### Volume per atom and bulk modulus of crystals of space group Immm that contain silicon

Below you'll find volume per atom and bulk modulus for 11 crystals of space group Immm that contain silicon. These are calculated values. I used MACE with MACE-MPA-0.

```
crystal,volume per atom (Å³),bulk modulus (GPa)
TiTaSi2,15.10,165
NiIr2Si6,14.91,174
Nb3WSi8,14.29,201
Ta3WSi8,14.21,215
CoRu2Si6,14.17,176
Co2IrSi6,13.78,171
Co4NiSi10,13.03,192
V3WSi8,12.95,210
SiSn3O8,11.38,188
Si3GeSn4O16,10.43,216
Si3SnO8,9.20,248
```

Crystals with a higher bulk modulus mostly have a smaller volume per atom. It's a tendency, not a rule. SiSn3O8 and Ta3WSi8 are a counterexample. With 215 GPa against 188 GPa, Ta3WSi8 has the higher bulk modulus. But its volume per atom is larger: 14.21 Å³, against 11.38 Å³ for SiSn3O8.